What the table holds is the Grüneisen parameter and c-axis thermal expansion coefficient at 300 K of 14 crystals of three elements, and every value comes from a PBEsol calculation run in VASP 6.6.1.

```
crystal  structure  Grüneisen parameter at 300 K  c-axis thermal expansion coefficient at 300 K (×10⁻⁶/K)
RbIO3          R3m                          1.63                                                       31
NaYSe2        R-3m                          1.39                                                       28
NaTlO2        R-3m                          1.53                                                       25
NaInSi      P4/nmm                          1.51                                                       25
NaCaP        P-62m                          1.48                                                       20
NaLiS       P4/nmm                          1.44                                                       17
Sc2InN3     I4/mmm                          1.86                                                        8
LaAlSi      I4_1md                          1.38                                                        7
TiNbN2       P-6m2                          1.63                                                        5
AlB2As3      I-4m2                          0.73                                                        5
AlGa2P3       P3m1                          0.59                                                        4
GaAlN2         R3m                          0.83                                                        4
AlAgO2        R-3m                          1.31                                                        4
AlB2N3        P3m1                          1.00                                                        1
```

Most of the time, the crystal with the larger Grüneisen parameter is also the one with the larger c-axis thermal expansion coefficient at 300 K. Not every pair fits. With 1.63, TiNbN2 has a larger Grüneisen parameter than NaYSe2 (1.39), and still its c-axis thermal expansion coefficient at 300 K of 5 ×10⁻⁶/K is smaller than that of NaYSe2, 28 ×10⁻⁶/K. In Grüneisen parameter, NaYSe2 and LaAlSi are almost level, 1.39 against 1.38. In c-axis thermal expansion coefficient at 300 K they are clearly apart, 28 ×10⁻⁶/K against 7 ×10⁻⁶/K. Of all the crystals here, Sc2InN3 gives the largest Grüneisen parameter, 1.86, and AlGa2P3 the smallest Grüneisen parameter, 0.59.